Density, volume per atom and formation energy for a set of crystals of space group P6_3/mmc that contain aluminium

The table below gives the calculated density, volume per atom and formation energy of 8 crystals of space group P6_3/mmc that contain aluminium, obtained with PBE in the unnamed code.

```
crystal,density (g/cm³),volume per atom (Å³),formation energy (eV/atom)
Mg3Al,1.97,21.00,0.005
HfAl2,7.42,17.35,-0.447
Nb3AlC2,6.75,13.53,-0.624
Al3Pt2,8.98,17.43,-0.842
Hf4AlN3,11.77,13.80,-1.366
Zr4AlN3,6.30,14.29,-1.430
Ti4AlN3,4.75,11.38,-1.468
LiAlO2,2.74,9.98,-2.502
```

In most cases a crystal with a larger volume per atom also has a higher formation energy. One exception is Zr4AlN3, whose volume per atom of 14.29 Å³ is larger than the 13.53 Å³ of Nb3AlC2, whilst its formation energy, −1.430 eV/atom, is lower than −0.624 eV/atom. Of these crystals, Mg3Al has the highest formation energy, at 0.005 eV/atom, whilst LiAlO2 has the lowest formation energy, at −2.502 eV/atom.